Point defects in crystals that contain lead: outward shift of the neighbours, maximum shift of a host atom and defect formation energy

Each row of the table is one of 7 point defects in crystals that contain lead. The columns give the outward shift of the neighbours, maximum shift of a host atom and defect formation energy from PET-OMat-S calculations. UPET was used for all of them.

```
crystal,crystal structure,defect,mean outward shift of neighbours (Å),max. shift of a host atom (Å),defect formation energy (eV)
Al2SnPbO6,R3,"Sn vacancy, cell of 39 atoms",0.204,0.407,4.86
Ag5Pb2O6,P-31m,"Ag-on-Pb antisite, cell of 26 atoms",0.025,0.376,2.81
SnPb3S4,Cmmm,"S vacancy (next to 4 Pb and 2 Sn), cell of 31 atoms",-0.102,0.335,2.04
Ge2PbC3,P3m1,"Pb-on-Ge antisite (site 2 of 2), cell of 24 atoms",0.161,0.166,1.84
Lu2Pd2Pb,P4/mbm,"Pd vacancy, cell of 29 atoms",-0.023,0.105,1.72
Nb6SnPb,Pm-3,"Nb-on-Sn antisite, cell of 32 atoms",-0.041,0.041,0.71
Na2MgPb,P6_3/mmc,"Na vacancy, cell of 31 atoms",-0.161,0.539,0.64
```

The outward shift of the neighbours and the defect formation energy tend to go together. A larger outward shift of the neighbours mostly comes with a higher defect formation energy. The Pd vacancy in Lu2Pd2Pb and the S vacancy in SnPb3S4 do not fit the tendency. The Pd vacancy in Lu2Pd2Pb has a larger outward shift of the neighbours (-0.023 Å, against -0.102 Å for the S vacancy in SnPb3S4). Its defect formation energy is lower all the same (1.72 eV, against 2.04 eV).